## Crystals that contain cadmium compared by volume per atom and density

The table lists the volume per atom and density of 12 crystals that contain cadmium, calculated with revTPSS in VASP 6.6.1. The mean atomic mass is not a calculated result but follows from the formula.

| crystal | mean atomic mass (u) | volume per atom (Å³) | density (g/cm³) |
|---|---|---|---|
| Sc2CdS4 (spinel) | 47 | 22.45 | 3.5 |
| ZrCdN2 (R-3m) | 58 | 12.93 | 7.4 |
| Cd4SeS3 (Pm-3m) | 78 | 20.98 | 6.2 |
| Zn2CdHg2S5 (Imm2) | 80 | 23.30 | 5.7 |
| Cd2SeS (P3m1) | 84 | 27.44 | 5.1 |
| MnCdTeSe (P3m1) | 93 | 23.67 | 6.6 |
| CsCdI2Cl (Pmmm) | 107 | 38.00 | 4.7 |
| ZnCdTe2 (R3m) | 108 | 31.74 | 5.7 |
| Cd3Te2Se (P-3m1) | 112 | 26.00 | 7.1 |
| CdSb (Pbca) | 117 | 28.65 | 6.8 |
| CdPbTeSe (R3m) | 132 | 28.19 | 7.7 |
| HgCdTe2 (P-4m2) | 142 | 35.40 | 6.7 |

The volume per atom is largest for CsCdI2Cl, at 38.00 Å³, and smallest for ZrCdN2, at 12.93 Å³. Crystals with a larger volume per atom mostly have a higher mean atomic mass as well. The trend fails for CsCdI2Cl against CdPbTeSe. With the larger volume per atom (38.00 Å³ against 28.19 Å³), CsCdI2Cl has the lower mean atomic mass (107 u against 132 u).